For this report I calculated the mean nearest-neighbour distance and minimum optical phonon frequency of 13 crystals that contain bromine with PET-OMAD-S, using UPET, and the results are collected in the table.

\begin{tabular}{lrrr}
\hline
crystal & structure & mean nearest-neighbour distance (Å) & min. optical phonon at Γ (cm⁻¹) \\
\hline
Na4Sb3Br3 & Cm & 2.8455 & -50.8 \\
CsRbZrI3Br3 & C2 & 2.9154 & 16.9 \\
K2Ge2Br3Cl3 & P-4m2 & 2.8391 & -118.2 \\
Na6CdBr8 & Fm-3m & 2.8761 & 49.0 \\
K4Sb3Br3 & Cm & 3.0526 & -30.7 \\
Li4Sb3Br3 & Cm & 2.6096 & -84.0 \\
RbHgBr3 & cubic perovskite & 2.9830 & 19.2 \\
SrBr2 & fluorite & 3.1631 & 104.6 \\
Pt2BrN & P-4m2 & 2.1609 & 98.7 \\
CsRbGeI5Br & Imm2 & 2.9632 & 11.4 \\
Cs2Sn2BrCl5 & Cmmm & 2.9632 & -29.8 \\
Sr2CuCBr & P4/mmm & 2.5006 & 20.6 \\
Ag2SeBr6 & Fm-3m & 2.7413 & -88.2 \\
\hline
\end{tabular}

- I also checked whether the mean nearest-neighbour distance depends on the minimum optical phonon frequency, but the values in the table show no clear link.
- Of all the crystals in the table, SrBr2 has the highest minimum optical phonon frequency (104.6 cm⁻¹) and K2Ge2Br3Cl3 the lowest (-118.2 cm⁻¹).
- Averaged over the 3 crystals that contain antimony, the minimum optical phonon frequency is -55.2 cm⁻¹. For the remaining crystals the average is 8.4 cm⁻¹.

A note on reading the table: I wrote imaginary frequencies with a minus sign, so any negative value means the structure is unstable in this form. Calculations of this kind say nothing about whether all of these crystals can be made, and a few of them have only been described on paper.